For 6 crystals of two elements, we calculated the density of states near the Fermi level, density and mean nearest-neighbour distance with PBE+D3(BJ), using VASP. The results are collected in the table below.

```json
[
  {"crystal": "Ta4C3", "structure": "R-3m", "DOS within 0.2 eV of the Fermi level (states/eV per atom)": 0.289, "density (g/cm³)": 14.8, "mean nearest-neighbour distance (Å)": 2.19},
  {"crystal": "AuSe", "structure": "wurtzite", "DOS within 0.2 eV of the Fermi level (states/eV per atom)": 0.704, "density (g/cm³)": 9.2, "mean nearest-neighbour distance (Å)": 2.49},
  {"crystal": "HfTe3", "structure": "P2_1/m", "DOS within 0.2 eV of the Fermi level (states/eV per atom)": 0.331, "density (g/cm³)": 8.4, "mean nearest-neighbour distance (Å)": 2.90},
  {"crystal": "LaCu2", "structure": "P6/mmm", "DOS within 0.2 eV of the Fermi level (states/eV per atom)": 0.626, "density (g/cm³)": 7.4, "mean nearest-neighbour distance (Å)": 2.69},
  {"crystal": "La3Al", "structure": "Cu3Au type", "DOS within 0.2 eV of the Fermi level (states/eV per atom)": 1.246, "density (g/cm³)": 6.3, "mean nearest-neighbour distance (Å)": 3.46},
  {"crystal": "SiSe2", "structure": "rutile", "DOS within 0.2 eV of the Fermi level (states/eV per atom)": 0.216, "density (g/cm³)": 4.9, "mean nearest-neighbour distance (Å)": 2.42}
]
```

A larger mean nearest-neighbour distance is mostly accompanied by a higher density of states near the Fermi level in this set, though not in every case. Compared with AuSe, HfTe3 has a larger mean nearest-neighbour distance (2.90 Å versus 2.49 Å) but a density of states near the Fermi level that is lower (0.331 states/eV per atom versus 0.704 states/eV per atom), contrary to the general tendency. The highest density of states near the Fermi level in the table belongs to La3Al (1.246 states/eV per atom), and the lowest to SiSe2 (0.216 states/eV per atom).